### Calculated density of states near the Fermi level and maximum atomic spin moment of point defects in crystals that contain manganese

This table holds calculated density of states near the Fermi level and maximum atomic spin moment for 8 point defects in crystals that contain manganese. The method was PBEsol, and the program was VASP.

```
crystal	crystal structure	defect	DOS within 0.4 eV of the Fermi level (states/eV per atom)	max. spin moment of an atom (μB)
Mn2AlB2	Cmmm	25% C	0.63	0.86
MnSi	P2_13	25% Zn	0.79	1.37
MnAl2Ni	P4/mmm	Al vacancy, cell of 31 atoms	0.61	2.10
MnFe2Ni5	Cmmm	25% Al	0.97	2.80
Mn3AlNi4	Im-3m	Ni vacancy, cell of 31 atoms	0.73	3.47
Mn2Ni3Pt3	P4mm	Ni-on-Mn antisite (next to 8 Ni and 4 Pt), cell of 32 atoms	1.04	3.49
MnTe	NiAs type	Mn interstitial, cell of 33 atoms	0.96	3.58
MnNiSb	half-Heusler	Pt-doped, cell of 24 atoms	0.30	3.65
```

In this set, the maximum atomic spin moment does not follow the density of states near the Fermi level. The maximum atomic spin moment spans from 0.86 μB for Mn2AlB2 with 25% C to 3.65 μB for Pt-doped MnNiSb. Among the 5 crystals that contain nickel, the mean maximum atomic spin moment is 3.10 μB. Among the others it is 1.94 μB.